**Distance to the site's neighbours, change in volume per atom and density of states near the Fermi level for point defects in crystals that contain silicon**

We calculated distance to the site's neighbours, change in volume per atom and density of states near the Fermi level for 8 point defects in crystals that contain silicon. The method was PBE. The program was VASP. The results are listed below.

| crystal | crystal structure | defect | mean distance to neighbours (Å) | change in volume (%) | DOS within 0.4 eV of the Fermi level (states/eV per atom) |
|---|---|---|---|---|---|
| Ti2WMoSi4 | Pmm2 | 6.25% Sb | 2.878 | 2.119 | 0.497 |
| TiSi2 | Fddd | 25% Sb, +2.4% biaxial strain in the (001) plane | 2.765 | 5.431 | 0.390 |
| TiSi | Pnma | 12.5% Zn, +2.4% biaxial strain in the (100) plane | 2.648 | 0.775 | 0.537 |
| NiPt4Si5 | P3m1 | 20% Al | 2.534 | 0.358 | 0.372 |
| NiSi2 | fluorite | 12.5% Zn | 2.476 | 3.573 | 0.318 |
| Si7C | R3 | As-doped, cell of 32 atoms | 2.458 | 3.444 | 0.200 |
| Si5C | P3m1 | Co-doped, cell of 24 atoms | 2.174 | -3.834 | 0.235 |
| MoSi7C8 | R3m | 12.5% N | 1.909 | -1.018 | 0.196 |

Where the density of states near the Fermi level is higher, the distance to the site's neighbours is usually larger too. TiSi with 12.5% Zn and Ti2WMoSi4 with 6.25% Sb are one exception to this. The density of states near the Fermi level of TiSi with 12.5% Zn is higher (0.537 states/eV per atom against 0.497 states/eV per atom). Its distance to the site's neighbours is smaller (2.648 Å against 2.878 Å). For the 3 crystals that contain carbon, the distance to the site's neighbours averages 2.180 Å. For all others it averages 2.660 Å. The distance to the site's neighbours ranges from 1.909 Å for MoSi7C8 with 12.5% N to 2.878 Å for Ti2WMoSi4 with 6.25% Sb.